We consider 18 crystals that contain gallium. Their minimum optical phonon frequency, mean nearest-neighbour distance, shear modulus and maximum zone-centre phonon frequency without LO shift, given in the table, are results of MACE-MPA-0 calculations carried out in MACE 0.3.16.

| crystal | min. optical phonon at Γ (cm⁻¹) | mean nearest-neighbour distance (Å) | shear modulus (GPa) | max. phonon at Γ, no LO shift (cm⁻¹) |
|---|---|---|---|---|
| GaIn2SbAs2 (P-3m1) | 51 | 2.820 | 20.73 | 124.35 |
| GaIn3Sb4 (R3m) | 29 | 2.796 | 18.65 | 189.84 |
| ScTaGa2 (Pmmm) | 66 | 2.845 | 60.04 | 216.85 |
| GaInBiP (P3m1) | 46 | 2.634 | 10.79 | 282.73 |
| Al2Ga2InSb5 (Imm2) | 42 | 2.705 | 23.72 | 288.17 |
| Al3GaIn2Sb6 (Cm) | 39 | 2.708 | 22.05 | 289.10 |
| LiGa2Cd (P2/m) | 39 | 2.827 | 5.54 | 295.97 |
| Ga3In2As3P2 (Cm) | 56 | 2.469 | 29.56 | 327.86 |
| Ga2W (P6_3/mmc) | −58 | 2.541 | 30.94 | 349.26 |
| Ga7As3P4 (R3m) | 38 | 2.412 | 39.83 | 357.07 |
| AlGaMo4C2 (P-6m2) | 65 | 2.275 | 88.79 | 415.35 |
| AlGa2BSb4 (Pm) | 45 | 2.496 | 26.18 | 432.89 |
| ScGa3In4N8 (Pm) | 66 | 2.033 | 56.59 | 635.53 |
| AlGa3SbN3 (P3m1) | 39 | 2.059 | 31.33 | 641.11 |
| AlGa2InO6 (P-3m1) | 97 | 1.981 | 70.99 | 654.43 |
| YGa2InO6 (P-3m1) | 90 | 2.012 | 69.24 | 670.79 |
| Lu2AlGaO6 (C2/m) | −138 | 1.987 | 83.23 | 725.25 |
| HfGa4O8 (C2/m) | 93 | 1.912 | 62.41 | 749.34 |

The mean nearest-neighbour distance and the maximum zone-centre phonon frequency without LO shift tend to move in opposite directions: where the mean nearest-neighbour distance is larger, the maximum zone-centre phonon frequency without LO shift is mostly lower. Consider, as a counterexample, LiGa2Cd and GaInBiP. The mean nearest-neighbour distance is 2.827 Å for LiGa2Cd and 2.634 Å for GaInBiP, whereas the maximum zone-centre phonon frequency without LO shift is 295.97 cm⁻¹ and 282.73 cm⁻¹, so the maximum zone-centre phonon frequency without LO shift of LiGa2Cd is higher despite its larger mean nearest-neighbour distance. For the 4 crystals that contain oxygen, the mean maximum zone-centre phonon frequency without LO shift amounts to 699.95 cm⁻¹, compared with 346.15 cm⁻¹ for the remainder of the table. The highest maximum zone-centre phonon frequency without LO shift in the table belongs to HfGa4O8 (749.34 cm⁻¹), the lowest to GaIn2SbAs2 (124.35 cm⁻¹). The phonon frequencies in the table include negative values. These correspond to imaginary frequencies, so the structure cannot be regarded as stable in this form.